# Density and minimum optical phonon frequency of crystals of space group R3m, calculated values

The following table gives the density and minimum optical phonon frequency for 11 crystals of space group R3m. These values come from SevenNet-0 calculations carried out in SevenNet 0.13.0.

```
crystal    density (g/cm³)  min. optical phonon at Γ (cm⁻¹)
ZrHfSn2O6            6.699                               46
Ta3AlRu8            12.334                              −79
Sc2Cd3O6             5.314                               32
AlInSbAs             4.779                               57
Zn2CuGeO4            5.496                               60
TiMoCN               7.041                               45
Hf2PC                8.596                               63
Al2SbAs              3.912                               68
In2CS                5.432                               65
Al2O3                3.649                              211
Si3C                 2.761                              161
```

Values of the density lie between 2.761 g/cm³, for Si3C, and 12.334 g/cm³, for Ta3AlRu8. The density mostly decreases as the minimum optical phonon frequency increases. Compared with Sc2Cd3O6, Hf2PC has a higher minimum optical phonon frequency (63 cm⁻¹ against 32 cm⁻¹) but a higher density (8.596 g/cm³ against 5.314 g/cm³), contrary to the trend. In the table, imaginary phonon frequencies are listed as negative values. Their presence shows that the structure is unstable in the given form.